Calculations with WC in FLEUR were carried out for 8 crystals that contain lead, and the resulting densities of states near the Fermi level are collected in the table. Structural relaxation was done separately with r2SCAN, and the relaxed structures were used as input. Unlike the other columns, the mean atomic mass is taken from the formula rather than from the calculations.

```json
[
  {"crystal": "SiGe2Pb", "structure": "P-4m2", "mean atomic mass (u)": 95.14, "DOS within 0.2 eV of the Fermi level (states/eV per atom)": 0.10},
  {"crystal": "TaFePb2O6", "structure": "P4/mmm", "mean atomic mass (u)": 74.72, "DOS within 0.2 eV of the Fermi level (states/eV per atom)": 0.31},
  {"crystal": "TaPbS2", "structure": "P6_3/mmc", "mean atomic mass (u)": 113.07, "DOS within 0.2 eV of the Fermi level (states/eV per atom)": 0.33},
  {"crystal": "BaTa2PbO6", "structure": "P4/mmm", "mean atomic mass (u)": 80.24, "DOS within 0.2 eV of the Fermi level (states/eV per atom)": 0.35},
  {"crystal": "IrPb", "structure": "P6/mmm", "mean atomic mass (u)": 199.71, "DOS within 0.2 eV of the Fermi level (states/eV per atom)": 0.39},
  {"crystal": "HgPdPb4", "structure": "I422", "mean atomic mass (u)": 189.30, "DOS within 0.2 eV of the Fermi level (states/eV per atom)": 0.41},
  {"crystal": "MnCo2Pb", "structure": "Heusler", "mean atomic mass (u)": 95.00, "DOS within 0.2 eV of the Fermi level (states/eV per atom)": 0.41},
  {"crystal": "V3Pb", "structure": "P6_3/mmc", "mean atomic mass (u)": 90.01, "DOS within 0.2 eV of the Fermi level (states/eV per atom)": 1.37}
]
```

In terms of density of states near the Fermi level, V3Pb comes out on top with 1.37 states/eV per atom, and SiGe2Pb at the bottom with 0.10 states/eV per atom. When density of states near the Fermi level is compared with mean atomic mass, no clear pattern is found for these crystals.